## Crystals of space group Pm-3m and their mean nearest-neighbour distance and density

For this table we took 12 crystals of space group Pm-3m and ran r2SCAN calculations in GPAW 26.7.0 to get their mean nearest-neighbour distance and density. Mean atomic mass was taken straight from the formula rather than from the calculations.

| crystal | mean nearest-neighbour distance (Å) | mean atomic mass (u) | density (g/cm³) |
|---|---|---|---|
| KNa3H4 | 2.533 | 14.01 | 1.4 |
| CaB6 | 1.868 | 14.99 | 2.5 |
| CaC6 | 1.527 | 16.02 | 3.0 |
| SrB6 | 1.902 | 21.78 | 3.4 |
| Ba3SrS4 | 3.178 | 78.48 | 4.1 |
| BaB6 | 1.954 | 28.88 | 4.3 |
| Mg4TeSe3 | 2.804 | 57.72 | 4.3 |
| Y3ScS4 | 2.730 | 54.99 | 4.5 |
| Y3InP4 | 2.832 | 63.18 | 4.6 |
| ScZr3S4 | 2.609 | 55.86 | 5.2 |
| YAg3B | 2.417 | 84.67 | 7.9 |
| CeRh3B | 2.286 | 91.93 | 10.1 |

For density, the range ran from 1.4 g/cm³ for KNa3H4 up to 10.1 g/cm³ for CeRh3B. When we lined up mean atomic mass against density, the crystals with a higher mean atomic mass mostly had a higher density too, though not in every case. One exception was Ba3SrS4 against Y3ScS4. Ba3SrS4 had the higher mean atomic mass (78.48 u against 54.99 u), yet its density was lower, 4.1 g/cm³ against 4.5 g/cm³. We saw that Ba3SrS4 was less dense than Y3ScS4 despite its heavier atoms. They simply took up more room, at 32.09 Å³ per atom versus 20.34 Å³. Down the group, CaB6 2.5 g/cm³, SrB6 3.4 g/cm³, BaB6 4.3 g/cm³, each step gave a greater value of density than the one before.